**Surface energy and work function across films that contain aluminium, computed values**

The values in the table are computed ones: the surface energy and work function of 21 films that contain aluminium, from PBE runs in CP2K 2026.2.

| crystal | crystal structure | film | surface energy (J/m²) | work function (eV) |
|---|---|---|---|---|
| AlB2AsP2(11-20) | P3m1 | 5.2 Å | 1.00 | 5.374 |
| AlCo2Si2(0001) | P-3m1 | 4.6 Å | 1.54 | 5.169 |
| Ta2AlCu(110) | Pmmm | 9.3 Å | 2.11 | 4.709 |
| NbAl3Pt2(110) | Pmc2_1 | 11.2 Å | 1.81 | 4.656 |
| GaAlAs2(110) | P4/mmm | 10.7 Å | 0.33 | 4.618 |
| AlCu3(001) | Pmmn | 9.0 Å | 1.31 | 4.537 |
| Al3Ni2Cu(010) | Cmmm | 18.4 Å | 1.51 | 4.517 |
| AlNiCu(100) | I4mm | 7.4 Å | 1.87 | 4.463 |
| ZrAl3(100) | I4/mmm | 8.0 Å | 1.72 | 4.457 |
| Al6CuPt2(100) | I4/mmm | 4.2 Å | 1.35 | 4.337 |
| Al4Ni(110) | I4/m | 17.3 Å | 0.77 | 4.298 |
| Al2Ni(11-20) | P-3m1 | 5.6 Å | 1.43 | 4.231 |
| AlNiPdBi(100) | Pmn2_1 | 4.2 Å | 0.98 | 4.196 |
| TiAl(110) | P4/mmm | 17.9 Å | 1.65 | 4.132 |
| Al5Mo(10-10) | P6_322 | 8.5 Å | 1.93 | 4.101 |
| AlIn(101) | P4/mmm | 7.7 Å | 0.38 | 3.966 |
| NbAl5(10-10) | P6_322 | 13.0 Å | 1.67 | 3.931 |
| LaAl3Ag(100) | I4mm | 10.9 Å | 1.10 | 3.923 |
| TiAl4Cu(100) | P4/nmm | 4.0 Å | 1.03 | 3.902 |
| Ti2Al3Cu(010) | Cm | 3.8 Å | 1.79 | 3.854 |
| SrZrAl2Ge2(010) | Imm2 | 8.5 Å | 0.74 | 3.571 |

AlB2AsP2(11-20) has the largest work function in the table, at 5.374 eV, and SrZrAl2Ge2(010) has the smallest work function, at 3.571 eV. For this set of crystals there is no obvious connection between the surface energy and the work function. Averaged over the 3 crystals that contain titanium, the work function is 3.963 eV. For the remaining crystals the average is 4.392 eV.